Listed below are the transverse speed of sound, density, volume per atom and minimum optical phonon frequency of 9 crystals that contain arsenic. None of the values is taken from experiment: each was calculated with PET-OMat-S, with UPET used for the runs.

```
crystal,structure,transverse speed of sound (km/s),density (g/cm³),volume per atom (Å³),min. optical phonon at Γ (cm⁻¹)
NaScBi2As2,Pmm2,1.5,6.73,26.1,36.6
Ta3As5,Pmmm,2.2,11.07,17.2,-82.7
GaIn2As3,P3m1,2.3,5.23,27.8,39.1
In4As3P,R3m,2.3,5.15,28.8,36.1
Ga3In2SbAs4,Cm,2.4,5.24,27.3,48.2
Al2In3As3P2,R3m,2.7,4.40,25.8,34.3
AlGa4As5,R3m,2.9,4.75,23.8,42.6
Al4Ga3As2N5,R3m,3.0,4.53,14.1,29.0
Al4SbAs2P,Amm2,3.2,3.49,24.4,48.6
```

If the crystals are compared pairwise, the one with the higher density mostly has the lower transverse speed of sound. The trend does not hold for Ga3In2SbAs4 and In4As3P: although Ga3In2SbAs4 has the higher density of the two (5.24 g/cm³ against 5.15 g/cm³), its transverse speed of sound of 2.4 km/s is higher than the 2.3 km/s of In4As3P.

Each negative frequency in the table is taken to represent an imaginary mode, and it follows that the structure is not stable in this form.